Poisson's ratio and volume per atom of crystals of space group Pm that contain sulfur

For 10 crystals of space group Pm that contain sulfur I calculated the Poisson's ratio and volume per atom with PET-MAD-S 1.6, running the calculations in UPET. The table lists the results. The mean atomic mass is not a result of the calculations. It follows directly from each formula.

| crystal | mean atomic mass (u) | Poisson's ratio | volume per atom (Å³) |
|---|---|---|---|
| Ga2Au2SeS3 | 88.6 | 0.309 | 19.19 |
| Zn6TeSe3S2 | 68.4 | 0.291 | 22.55 |
| CuAg3Sb4S8 | 70.7 | 0.341 | 23.16 |
| ZnCd3Te2S2 | 90.2 | 0.343 | 28.39 |
| Cd6TeSe3S2 | 91.9 | 0.362 | 28.60 |
| Zr2SbAs3S12 | 50.8 | 0.318 | 28.74 |
| Mg4Te2SeS | 57.9 | 0.345 | 28.75 |
| Hg6TeSe3S2 | 136.0 | 0.378 | 29.41 |
| Cd8Te3Se3S2 | 98.9 | 0.362 | 30.18 |
| Cs4Hg2TeS3 | 115.7 | 0.380 | 40.18 |

- Crystals with a larger volume per atom mostly have a higher Poisson's ratio as well.
- Against this tendency, the Poisson's ratio of Zr2SbAs3S12 (0.318) is lower than that of ZnCd3Te2S2 (0.343), although Zr2SbAs3S12 has a larger volume per atom (28.74 Å³ against 28.39 Å³).
- In the series Zn6TeSe3S2 0.291, Cd6TeSe3S2 0.362, Hg6TeSe3S2 0.378, only one element changes, moving down a group of the periodic table, and the Poisson's ratio rises at every step.